## Lattice parameter a and Fermi velocity of crystals with the Heusler structure that contain tin

Listed below are 13 crystals with the Heusler structure that contain tin. Their lattice parameter a and Fermi velocity were calculated in VASP with r2SCAN+rVV10.

```
crystal   a (Å)  mean Fermi velocity (×10⁵ m/s)
LiAg2Sn  6.5806                           12.53
CuAu2Sn  6.5446                            9.83
CuAg2Sn  6.5052                           12.18
NiAg2Sn  6.4166                            6.95
LiPt2Sn  6.2782                            8.54
LiPd2Sn  6.2700                            9.20
CuPd2Sn  6.2525                            9.72
HfNi2Sn  6.2047                            4.22
LiIr2Sn  6.1518                           10.41
Ni2AuSn  6.1143                            7.16
Ni2PdSn  6.0184                            6.05
Ni2CuSn  5.9029                            6.53
Co2CuSn  5.8594                            3.17
```

Of all entries, LiAg2Sn has the highest Fermi velocity and Co2CuSn the lowest Fermi velocity, with 12.53 ×10⁵ m/s and 3.17 ×10⁵ m/s. On the whole, the larger the lattice parameter a, the higher the Fermi velocity. For NiAg2Sn the lattice parameter a is larger than for LiIr2Sn (6.4166 Å, 6.1518 Å), but the Fermi velocity is lower (6.95 ×10⁵ m/s, 10.41 ×10⁵ m/s). For the 5 crystals that contain nickel, the mean Fermi velocity is 6.18 ×10⁵ m/s, compared with 9.45 ×10⁵ m/s for the rest.